Calculations with PBEsol, carried out in VASP, gave the mean nearest-neighbour distance and band gap of 10 films with (11-20) faces shown in the table.

```
crystal            crystal structure   film  mean nearest-neighbour distance (Å)  band gap (eV)
ZnGeN2(11-20)                    R3m  6.4 Å                               1.8383          0.775
LiCoO2(11-20)                   R-3m  5.6 Å                               1.8686          0.000
Ga2PN(11-20)                    P3m1  3.5 Å                               1.9406          2.248
SrZrO2(11-20)                    R3m  3.6 Å                               2.1404          0.000
Zn5SeS4(11-20)                   R3m  7.7 Å                               2.2775          2.447
NiCu(11-20)                     R-3m  7.4 Å                               2.3964          0.000
In5As2P3(11-20)                  R3m  4.2 Å                               2.5175          1.624
ZnCd4Te4Se(11-20)                R3m  4.5 Å                               2.6408          1.990
MgSnPbSe3(11-20)                P3m1  8.3 Å                               2.6924          1.126
Ag(11-20)                       R-3m  7.2 Å                               2.7818          0.000
```

The mean nearest-neighbour distance and the band gap did not show any consistent trend with respect to each other in this set. Among these crystals, the mean nearest-neighbour distance reached its maximum of 2.7818 Å for Ag(11-20) and its minimum of 1.8383 Å for ZnGeN2(11-20).